This table gives gap between filled and empty levels and maximum atomic spin moment for 16 point defects in crystals that contain oxygen. They were computed in VASP 6.6.1 at the mBJ level. Structures used here come from an earlier relaxation with r2SCAN.

```
crystal    crystal structure                             defect  gap between filled and empty levels (eV)  max. spin moment of an atom (μB)
LaYH6O6                  P-6  Li interstitial, cell of 29 atoms                                      1.35                              0.03
Zr3HfO8                P-4m2                            8.33% Y                                      0.00                              0.09
Li2TaSbO6                 R3         Hf-doped, cell of 40 atoms                                      0.00                              0.23
SiGe3O8                   C2         Sb-doped, cell of 24 atoms                                      2.24                              0.26
TiSnO3                  P4mm         Bi-doped, cell of 30 atoms                                      0.00                              0.27
TiO2                I4_1/amd         Au-doped, cell of 30 atoms                                      1.02                              0.40
CaWO4                 I4_1/a         Ta-doped, cell of 24 atoms                                      0.31                              0.41
ZrO2                P4_2/nmc         Na-doped, cell of 24 atoms                                      0.00                              0.49
La2TaNbO8                 P2  Ta interstitial, cell of 25 atoms                                      0.27                              0.54
ZnSiO3                   R-3         Au-doped, cell of 40 atoms                                      0.00                              0.57
Mg4NiO5                 C2/m         Ga-doped, cell of 50 atoms                                      0.00                              1.64
Al2O3                   R-3c          V-doped, cell of 40 atoms                                      3.36                              1.77
ZnO                 wurtzite         Rh-doped, cell of 36 atoms                                      2.09                              2.31
LiCrO2                  R-3m          P-doped, cell of 28 atoms                                      0.00                              2.73
KCrO2                   C2/m   H interstitial, cell of 33 atoms                                      1.59                              2.73
BiFeO3                   R3c          K-doped, cell of 40 atoms                                      1.07                              4.00
```

Here the maximum atomic spin moment shows no consistent relation to the gap between filled and empty levels.